# Calculated mean nearest-neighbour distance and work function across films with (110) faces

The table lists the mean nearest-neighbour distance and work function of 7 films with (110) faces, which we calculate with PBEsol in Quantum ESPRESSO 7.5.

| crystal | crystal structure | film | mean nearest-neighbour distance (Å) | work function (eV) |
|---|---|---|---|---|
| Na11Ag4Bi5(110) | – | 13 Å, Ag at the surface | 3.0573 | 3.67 |
| ZrPtGe(110) | half-Heusler | 6.5 Å | 2.5811 | 4.12 |
| TiNiSi(110) | half-Heusler | 5.9 Å | 2.3162 | 4.24 |
| TiRh2W(110) | P4/mmm | 3.9 Å | 2.5158 | 4.40 |
| AlCoNiRu(110) | F-43m | 8.1 Å | 2.4520 | 4.74 |
| RuO2(110) | I4_1/amd | 5.4 Å | 1.8778 | 4.80 |
| AlCo(110) | – | 8 Å, Al at the surface | 2.4125 | 4.97 |

The table places AlCo(110) at the top in work function, with 4.97 eV, and Na11Ag4Bi5(110) at the bottom, with 3.67 eV. A larger mean nearest-neighbour distance tends to go with a smaller work function in this set. An exception is AlCoNiRu(110), whose mean nearest-neighbour distance of 2.4520 Å is larger than that of TiNiSi(110) (2.3162 Å), while its work function, 4.74 eV, is larger than that of TiNiSi(110), 4.24 eV.